Using LDA in VASP 6.6.1, we calculated the minimum direct gap and mean nearest-neighbour distance of 20 crystals that contain aluminium, which the table below summarizes.

| crystal | structure | minimum direct gap (eV) | mean nearest-neighbour distance (Å) |
|---|---|---|---|
| Al2GaInP4 | P3m1 | 1.110 | 2.3710 |
| Al2CO | P-6m2 | 1.872 | 1.9801 |
| YAlO3 | P6_3/mmc | 4.100 | 1.9163 |
| Ga3AlAs4 | P-43m | 0.810 | 2.4337 |
| NbAlPb2O6 | Amm2 | 1.167 | 2.0328 |
| Al2InBP4 | R3m | 0.344 | 2.2288 |
| Al2Ga4Sb3P3 | P-4m2 | 0.270 | 2.4441 |
| Ca2TaAlO6 | I4/m | 4.068 | 1.9905 |
| Sc3AlInN5 | R3m | 1.507 | 2.1814 |
| AlB5N6 | P-6m2 | 3.564 | 1.5176 |
| Al3B5N8 | Pmm2 | 2.870 | 1.5032 |
| AlB2N3 | I-4m2 | 3.488 | 1.6350 |
| AlF3 | ReO3 type | 8.512 | 1.7849 |
| AlGaBN3 | P3m1 | 3.616 | 1.7171 |
| Ta3Al3N8 | P-6 | 1.739 | 1.8638 |
| TaAlO4 | I-4m2 | 2.432 | 1.9192 |
| Al3InN4 | Cmmm | 3.181 | 2.0536 |
| Al4AsP3 | R3m | 2.115 | 2.3655 |
| AlO | Immm | 2.005 | 1.8822 |
| LaYAl2O6 | Imm2 | 4.073 | 1.9634 |

The largest mean nearest-neighbour distance in the set belongs to Al2Ga4Sb3P3, at 2.4441 Å, while Al3B5N8 has the smallest mean nearest-neighbour distance, at 1.5032 Å. Crystals with a larger minimum direct gap tend to have a smaller mean nearest-neighbour distance. YAlO3 departs from this trend. Its minimum direct gap is larger than that of Al3B5N8 (4.100 eV against 2.870 eV), yet its mean nearest-neighbour distance is larger (1.9163 Å against 1.5032 Å). Ca2TaAlO6 and Ta3Al3N8 likewise do not follow the tendency. The minimum direct gap is larger for Ca2TaAlO6 (4.068 eV) than for Ta3Al3N8 (1.739 eV), whereas the mean nearest-neighbour distance is larger for Ca2TaAlO6 (1.9905 Å) than for Ta3Al3N8 (1.8638 Å).